For 11 sheets that contain selenium, the table gives the ionisation energy and minimum direct gap, all calculated in GPAW at the PBEsol level. These calculations start from structures that were relaxed with PBE beforehand.

```
crystal      ionisation energy (eV)  minimum direct gap (eV)
Hf3TiSe8                       5.48                     0.17
GaGeSbSe4                      5.16                     0.37
GaSb3Te4Se2                    4.95                     0.59
HfSeS                          5.83                     0.72
Sb4Te2Se3S                     5.22                     0.72
BiAsTeSe2                      5.65                     0.81
As2Se3                         5.24                     0.84
SnBiSbSe4                      5.39                     0.88
YGeSbSe4                       5.84                     1.36
In3Se2S                        6.06                     1.50
Al3Se2S                        5.95                     1.93
```

In most cases, the crystals with a higher ionisation energy also show a larger minimum direct gap. Hf3TiSe8 and Sb4Te2Se3S go against the trend. With 5.48 eV against 5.22 eV, Hf3TiSe8 has the higher ionisation energy, yet its minimum direct gap of 0.17 eV is smaller than the 0.72 eV of Sb4Te2Se3S. For the 5 crystals that contain antimony, the mean ionisation energy comes to 5.31 eV. The remaining crystals average 5.70 eV. The highest ionisation energy in the table belongs to In3Se2S, at 6.06 eV, and the lowest ionisation energy belongs to GaSb3Te4Se2, at 4.95 eV.